Minimum direct gap, effective electron mass and effective hole mass of crystals of three elements

The table below collects the minimum direct gap, effective electron mass and effective hole mass for 13 crystals of three elements, computed with optB86b-vdW in VASP. For the structures, we used ones already relaxed with PBE, a separate method from the one used here. The mean atomic mass column isn't a calculated result, since it simply follows from the formula.

| crystal | structure | mean atomic mass (u) | minimum direct gap (eV) | electron mass (mₑ) | hole mass (mₑ) |
|---|---|---|---|---|---|
| Si9Ge3N16 | P1 | 24.81 | 3.83 | 0.50 | 1.50 |
| GeSe4C | Cc | 66.75 | 1.18 | 1.26 | 0.99 |
| HfGeO4 | I4_1md | 52.52 | 1.77 | 0.33 | 1.78 |
| AlIn3O6 | R3 | 46.74 | 1.73 | 0.20 | 2.68 |
| Si3CO8 | C2/m | 18.69 | 3.30 | 1.92 | 1.58 |
| Hf2SiN4 | I-42d | 63.01 | 1.72 | 0.57 | 0.97 |
| InCu7O4 | C2/m | 51.97 | 0.70 | 0.24 | 1.47 |
| Au2PbS3 | Cc | 116.22 | 0.34 | 0.35 | 0.39 |
| LuAlO3 | R32 | 49.99 | 4.24 | 0.39 | 1.64 |
| Sc4InN5 | R-3m | 36.47 | 1.41 | 0.38 | 0.40 |
| Sc4GaN5 | R-3m | 31.96 | 1.36 | 0.32 | 0.64 |
| HfSiO4 | Pmc2_1 | 45.10 | 4.81 | 0.58 | 3.32 |
| AlBiO3 | R32 | 56.79 | 1.30 | 0.59 | 0.96 |

Sorting these crystals by effective electron mass tells us nothing clear about their minimum direct gap. If we look down the effective electron mass column, Si3CO8 has the largest effective electron mass, 1.92 mₑ, while AlIn3O6 has the smallest effective electron mass, 0.20 mₑ.